Below you'll find 7 films with (11-20) faces with their minimum direct gap and electron affinity. These are calculated values. The method was r2SCAN, run in the unnamed code.

| crystal | crystal structure | film | minimum direct gap (eV) | electron affinity (eV) |
|---|---|---|---|---|
| Si2GeSn(11-20) | R3m | 8.1 Å, H-capped | 1.3 | 3.4 |
| MgZnO2(11-20) | P3m1 | 4.9 Å | 2.7 | 3.1 |
| AlBiO3(11-20) | R-3 | 7.6 Å | 3.1 | 3.0 |
| Hg5Te2S3(11-20) | R3m | 4.4 Å | 1.6 | 3.8 |
| ScInN2(11-20) | R-3m | 8.2 Å | 0.3 | 3.7 |
| LiTaO3(11-20) | R3c | 5.2 Å | 4.4 | 2.2 |
| Si(11-20) | P6_3/mmc | 11.5 Å, H-capped | 1.6 | 3.4 |

Electron affinity and minimum direct gap mostly move in opposite directions. Where the electron affinity is larger, the minimum direct gap is usually smaller. Hg5Te2S3(11-20) is one case that doesn't fit. Its electron affinity of 3.8 eV is larger than the 3.4 eV of Si2GeSn(11-20). Its minimum direct gap of 1.6 eV is larger than the 1.3 eV of Si2GeSn(11-20).